The table below lists 7 films that contain cobalt with their work function and density of states near the Fermi level, all calculated with revPBE in SIESTA. The crystal structures were relaxed with PBE beforehand, and these calculations use those geometries.

| crystal | crystal structure | film | work function (eV) | DOS within 0.2 eV of the Fermi level (states/eV per atom) |
|---|---|---|---|---|
| CoNiSi2(001) | P2_1 | 4.5 Å | 4.497 | 0.57 |
| CoNiIrSi6(100) | I4mm | 7.7 Å | 4.615 | 0.33 |
| CoPtSeO(11-20) | R3m | 7.9 Å | 4.594 | 0.69 |
| FeCo(010) | Cmme | 6.0 Å | 4.513 | 0.96 |
| Ta2Co(101) | I4/mcm | 3.9 Å | 3.549 | 1.27 |
| TiCo2MoSi2(100) | Pmn2_1 | 7.2 Å | 4.137 | 0.97 |
| CoAg(11-20) | R-3m | 5.4 Å | 3.774 | 1.19 |

The density of states near the Fermi level ranges from 0.33 states/eV per atom for CoNiIrSi6(100) up to 1.27 states/eV per atom for Ta2Co(101). There is a tendency for the work function to be smaller where the density of states near the Fermi level is higher. The trend breaks for CoPtSeO(11-20) and CoNiSi2(001). Although CoPtSeO(11-20) has the higher density of states near the Fermi level of the two (0.69 states/eV per atom and 0.57 states/eV per atom), its work function is larger, at 4.594 eV against 4.497 eV. For the 3 crystals that contain silicon, the mean density of states near the Fermi level comes to 0.62 states/eV per atom, compared with 1.03 states/eV per atom for all other entries.